This section treats 14 crystals that contain molybdenum. The table gives their formation energy and mean nearest-neighbour distance, each computed with r2SCAN+rVV10 in VASP 6.6.1.

```
crystal	structure	formation energy (eV/atom)	mean nearest-neighbour distance (Å)
W3MoS8	P-6m2	-0.9976	2.407
VMo3Se8	Imm2	-0.7524	2.510
ReW2MoSe8	Pmm2	-0.5300	2.520
WMo3Se8	Pmm2	-0.7160	2.531
NbW2MoSe8	Pmm2	-0.7327	2.539
NbMo2Si6	C222	-0.4823	2.542
TaWMo2Se8	P-6m2	-0.7472	2.548
MoPI	P6_3mc	-0.0975	2.559
VMo3Te4Se4	Cm	-0.5149	2.581
MoTeSe	P6_3mc	-0.5028	2.602
PtMoTe4	P2/m	-0.1635	2.706
TiMoTe4	P-6m2	-0.4963	2.754
TiNbMo2	Heusler	-0.0683	2.761
MoTe4Br	P-1	-0.3340	2.762
```

The mean nearest-neighbour distance spans a range from 2.407 Å for W3MoS8 to 2.762 Å for MoTe4Br. As a rule, though not without exception, the crystals with the larger mean nearest-neighbour distance also show the higher formation energy. Compare TiMoTe4 with MoPI. The mean nearest-neighbour distance of TiMoTe4 is larger (2.754 Å against 2.559 Å), while its formation energy is lower (−0.4963 eV/atom against −0.0975 eV/atom). TiMoTe4 and TiNbMo2 have nearly the same mean nearest-neighbour distance, 2.754 Å and 2.761 Å, yet their formation energy differs clearly: −0.4963 eV/atom against −0.0683 eV/atom.